**Crystals of two elements: volume per atom, density of states near the Fermi level and formation energy**

Here are calculated volume per atom, density of states near the Fermi level and formation energy for 10 crystals of two elements. The calculations were done with HSE06 in the unnamed plane-wave code.

```
crystal,volume per atom (Å³),DOS within 0.2 eV of the Fermi level (states/eV per atom),formation energy (eV/atom)
Pt3Re (I4/mmm),14.756,0.5,-0.0790
Fe3Pt (Cu3Au type),13.498,0.7,-0.2834
Al3Pt (P6_3/mmc),15.795,0.4,-0.5893
Nb2V (I4/mmm),16.290,1.3,0.0523
V7Ir (I4/mmm),12.977,0.7,-0.3545
AlPd7 (I4/mmm),14.709,0.7,-0.4224
W3N (P6_322),13.075,0.4,0.0174
Rh5Mo (P-62m),13.659,0.7,-0.2002
V3Ni2 (I4/mmm),11.805,0.6,-0.1068
Al3Ni2 (P-3m1),13.502,0.2,-0.6774
```

The largest volume per atom in the table belongs to Nb2V (16.290 Å³), the smallest to V3Ni2 (11.805 Å³). Knowing the density of states near the Fermi level of a crystal here tells you little about its volume per atom.